Calculated mean nearest-neighbour distance, band gap and surface energy of films that contain cadmium

This table summarizes mean nearest-neighbour distance, band gap and surface energy of 8 films that contain cadmium, as computed at the PBE+D3(BJ) level with SIESTA.

```
crystal         crystal structure    film  mean nearest-neighbour distance (Å)  band gap (eV)  surface energy (J/m²)
HgCdTe2(11-20)                R3m   9.2 Å                                2.800          1.204                   0.38
ZnCdTe2(11-20)                R3m   4.5 Å                                2.667          2.360                   0.40
CdSe(11-20)              wurtzite   8.6 Å                                2.635          1.710                   0.43
Cd2SeS(11-20)                P3m1   4.3 Å                                2.530          2.450                   0.44
CdHgS2(11-20)                P3m1   6.3 Å                                2.523          1.830                   0.48
CdS(10-10)               wurtzite  10.7 Å                                2.504          1.646                   0.53
MgCdSeS(11-20)               P3m1  12.5 Å                                2.489          2.271                   0.60
ZnCdO2(11-20)                 R3m  10.1 Å                                2.004          0.791                   1.05
```

Among all entries, ZnCdO2(11-20) has the highest surface energy at 1.05 J/m², while HgCdTe2(11-20) has the lowest at 0.38 J/m². The ranking by mean nearest-neighbour distance is the inverse of the ranking by surface energy for every entry.